Calculations with HSE06 in VASP were carried out for 10 films with (110) faces, and the resulting minimum direct gap, ionisation energy and electron affinity are collected in the table. The structures used were not relaxed with the present method but had been relaxed earlier with r2SCAN.

| crystal | crystal structure | film | minimum direct gap (eV) | ionisation energy (eV) | electron affinity (eV) |
|---|---|---|---|---|---|
| CuCl(110) | zinc blende | 9.4 Å | 2.7 | 6.417 | 3.68 |
| CsCl(110) | CsCl type | 11.2 Å | 5.4 | 6.326 | 0.92 |
| ZnO(110) | rock salt | 6.0 Å | 1.5 | 6.160 | 4.61 |
| AlAs(110) | – | 14 Å, As at the surface | 2.1 | 5.788 | 4.25 |
| ZnSnAs2(110) | I-42d | 4.1 Å | 1.9 | 5.531 | 3.97 |
| InAs(110) | zinc blende | 12.9 Å | 1.2 | 5.231 | 4.03 |
| BSi2As(110) | I-42d | 3.6 Å | 1.1 | 5.114 | 4.38 |
| GaSb(110) | zinc blende | 13.0 Å | 1.4 | 4.864 | 3.78 |
| Mg2Si(110) | antifluorite | 6.7 Å | 0.3 | 4.265 | 3.97 |
| MgScGa(110) | half-Heusler | 6.8 Å | 0.2 | 4.061 | 3.88 |

Minimum direct gap and ionisation energy follow each other loosely: the crystals with a larger minimum direct gap are mostly those with a higher ionisation energy. A counterexample is given by CsCl(110) and CuCl(110). Although CsCl(110) has the larger minimum direct gap (5.4 eV against 2.7 eV), a lower ionisation energy is obtained for it (6.326 eV against 6.417 eV). The smallest minimum direct gap is obtained for MgScGa(110) (0.2 eV) and the largest minimum direct gap for CsCl(110) (5.4 eV).